Below are calculated Debye temperature, maximum zone-centre phonon frequency without LO shift and minimum optical phonon frequency for 14 crystals of space group C2/m that contain oxygen. The values come from MACE-MPA-0 calculations run in MACE 0.3.16.

```json
[
  {"crystal": "LuYSi2O7", "elastic Debye temperature (K)": 504, "max. phonon at Γ, no LO shift (cm⁻¹)": 1050.0, "min. optical phonon at Γ (cm⁻¹)": 62.35},
  {"crystal": "Sc2Ga2SiO8", "elastic Debye temperature (K)": 605, "max. phonon at Γ, no LO shift (cm⁻¹)": 814.9, "min. optical phonon at Γ (cm⁻¹)": -59.41},
  {"crystal": "LaMg2TaO6", "elastic Debye temperature (K)": 401, "max. phonon at Γ, no LO shift (cm⁻¹)": 767.3, "min. optical phonon at Γ (cm⁻¹)": -131.73},
  {"crystal": "Li4ZnGeO4", "elastic Debye temperature (K)": 490, "max. phonon at Γ, no LO shift (cm⁻¹)": 722.5, "min. optical phonon at Γ (cm⁻¹)": -185.39},
  {"crystal": "Mg4SiGeO8", "elastic Debye temperature (K)": 697, "max. phonon at Γ, no LO shift (cm⁻¹)": 678.9, "min. optical phonon at Γ (cm⁻¹)": 154.47},
  {"crystal": "Sc4GeO8", "elastic Debye temperature (K)": 527, "max. phonon at Γ, no LO shift (cm⁻¹)": 665.7, "min. optical phonon at Γ (cm⁻¹)": 96.02},
  {"crystal": "Mg4SiSnO8", "elastic Debye temperature (K)": 639, "max. phonon at Γ, no LO shift (cm⁻¹)": 659.5, "min. optical phonon at Γ (cm⁻¹)": 136.52},
  {"crystal": "V3IrO8", "elastic Debye temperature (K)": 551, "max. phonon at Γ, no LO shift (cm⁻¹)": 651.2, "min. optical phonon at Γ (cm⁻¹)": 81.21},
  {"crystal": "Mg4ZrHfO8", "elastic Debye temperature (K)": 553, "max. phonon at Γ, no LO shift (cm⁻¹)": 639.0, "min. optical phonon at Γ (cm⁻¹)": 77.64},
  {"crystal": "TiRu3O8", "elastic Debye temperature (K)": 492, "max. phonon at Γ, no LO shift (cm⁻¹)": 634.8, "min. optical phonon at Γ (cm⁻¹)": -71.61},
  {"crystal": "RuSnPb2O6", "elastic Debye temperature (K)": 329, "max. phonon at Γ, no LO shift (cm⁻¹)": 602.0, "min. optical phonon at Γ (cm⁻¹)": 50.38},
  {"crystal": "Y4PIO4", "elastic Debye temperature (K)": 333, "max. phonon at Γ, no LO shift (cm⁻¹)": 530.9, "min. optical phonon at Γ (cm⁻¹)": -52.00},
  {"crystal": "MgZn6O7", "elastic Debye temperature (K)": 517, "max. phonon at Γ, no LO shift (cm⁻¹)": 514.1, "min. optical phonon at Γ (cm⁻¹)": 101.59},
  {"crystal": "Ca3PbO4", "elastic Debye temperature (K)": 440, "max. phonon at Γ, no LO shift (cm⁻¹)": 432.6, "min. optical phonon at Γ (cm⁻¹)": 59.43}
]
```

A higher minimum optical phonon frequency mostly goes with a higher Debye temperature. Compare LuYSi2O7 and Sc2Ga2SiO8: minimum optical phonon frequency 62.35 cm⁻¹ and -59.41 cm⁻¹, Debye temperature 504 K and 605 K. Despite the higher minimum optical phonon frequency, LuYSi2O7 has the lower Debye temperature. Likewise, RuSnPb2O6 has a higher minimum optical phonon frequency than Li4ZnGeO4 (50.38 cm⁻¹ vs. -185.39 cm⁻¹) but the lower Debye temperature of the two (329 K vs. 490 K). Mg4SiGeO8 marks the upper end of the minimum optical phonon frequency range with 154.47 cm⁻¹, and Li4ZnGeO4 the lower end with -185.39 cm⁻¹.

In the phonon table, a negative frequency stands for an imaginary one, which means that the structure is not stable in this form.